Calculated band gaps for crystals that contain zinc

For 10 crystals that contain zinc we have calculated the band gaps with optB88-vdW, using CP2K, and the results are collected in the following table. Before these calculations were made, the crystal structures had been relaxed with a different method, PBEsol. The column for the mean atomic mass requires no calculation, as it is given by the formula of each crystal.

```
crystal       structure  band gap (eV)  mean atomic mass (u)
ZnPt3        Cu3Au type           0.00                 162.7
Hf3TiZnAu            Cm           0.00                 140.9
ZnCd4Te5             Cm           0.73                 115.3
Zn2CuAuGe2          R3m           0.00                  89.4
Sr2ZnAsP         Cmc2_1           0.56                  69.3
Ti3TaZn2Si2        C2/m           0.00                  63.9
CdZnS2             P3m1           1.32                  60.5
Sr2ZnN2          I4/mmm           0.86                  53.7
Sr2ZnWO6         P2_1/c           3.15                  52.0
SrCaZnN2           Cmcm           0.94                  44.2
```

On the whole, crystals with a higher mean atomic mass tend to have a smaller band gap, although the trend is not without exceptions. ZnCd4Te5 is one case that doesn't fit. Its mean atomic mass of 115.3 u is higher than the 63.9 u of Ti3TaZn2Si2. Its band gap of 0.73 eV is larger than the 0.00 eV of Ti3TaZn2Si2. The 4 crystals that contain strontium have a mean band gap of 1.38 eV, while the remaining ones average 0.34 eV.

Whether all of these crystals can be made is not something calculations of this kind reveal, and some exist only on paper.